**Results for crystals of space group R3m: volume per atom and density**

We calculated the volume per atom and density of 10 crystals of space group R3m with LDA, using GPAW. The results are collected in the table.

```
crystal   volume per atom (Å³)  density (g/cm³)
HfWSiC                  13.725           12.172
Ge3SnTe4                26.774            6.566
SiGe3                   21.596            4.728
GaAlSb2                 27.997            5.045
GeTe                    25.324            6.565
CuSiPS                  17.099            3.755
GeSe                    21.200            5.937
MgZnS2                  20.125            3.173
HgCdSe2                 27.515            7.105
ZnHgS2                  21.421            6.397
```

Of the crystals in the table, HfWSiC has the highest density (12.172 g/cm³) and MgZnS2 the lowest (3.173 g/cm³). We see no clear connection between the density and the volume per atom of these crystals. To obtain the density, divide the mean atomic mass by the volume per atom. If the mass is given in u and the volume in Å³, a factor of 1.6605 converts the result to g/cm³. If we separate the 3 crystals that contain sulfur from the rest, their mean density is 4.442 g/cm³, against 6.874 g/cm³ for the rest.